Listed below are 10 crystals of three elements with their minimum direct gaps. The values were calculated in Quantum ESPRESSO at the PBE+D3 level. The crystal structures had been relaxed with PBEsol before these calculations. The mean atomic mass in the table was not a result of the calculations but followed from the formula.

| crystal | structure | minimum direct gap (eV) | mean atomic mass (u) |
|---|---|---|---|
| GeSnO4 | Cmmm | 1.031 | 42.6 |
| LiAlS2 | R3m | 1.587 | 24.5 |
| NaLaS2 | R-3m | 2.980 | 56.5 |
| BaCO3 | R32 | 4.392 | 39.5 |
| Ca3AsN | Pnma | 0.845 | 41.8 |
| In5As2P3 | R3m | 0.148 | 81.7 |
| LiAlO2 | R-3m | 6.598 | 16.5 |
| Cd2TeSe | P-4m2 | 0.512 | 107.8 |
| Ga3As2P | I-4m2 | 0.904 | 65.0 |
| AlAuO2 | P6_3/mmc | 1.863 | 64.0 |

Crystals with a larger minimum direct gap mostly had a lower mean atomic mass. One counterexample was AlAuO2, whose minimum direct gap of 1.863 eV was larger than that of Ca3AsN, at 0.845 eV. Its mean atomic mass, 64.0 u, was nevertheless higher than the 41.8 u found for Ca3AsN.